We calculated the lattice parameter a and density of 8 crystals of the CsCl type with LAK, using VASP, and collect the results here.

```
crystal	a (Å)	density (g/cm³)
GaCo	2.885	8.90
MgIn	3.617	4.88
ZrIr	3.332	12.72
KBr	3.963	3.18
GaIr	3.055	15.26
HfIr	3.293	17.23
RbBr	4.118	3.93
CsBr	4.325	4.37
```

The density and the lattice parameter a tend to move in opposite directions, so a higher density usually comes with a smaller lattice parameter a. One exception is HfIr, with a density of 17.23 g/cm³ and a lattice parameter a of 3.293 Å, compared with GaCo, with a density of 8.90 g/cm³ and a lattice parameter a of 2.885 Å. Its density is higher, but its lattice parameter a is larger. CsBr and KBr also go against the tendency. The density of CsBr is higher (4.37 g/cm³ against 3.18 g/cm³), but its lattice parameter a (4.325 Å) is larger than that of KBr (3.963 Å).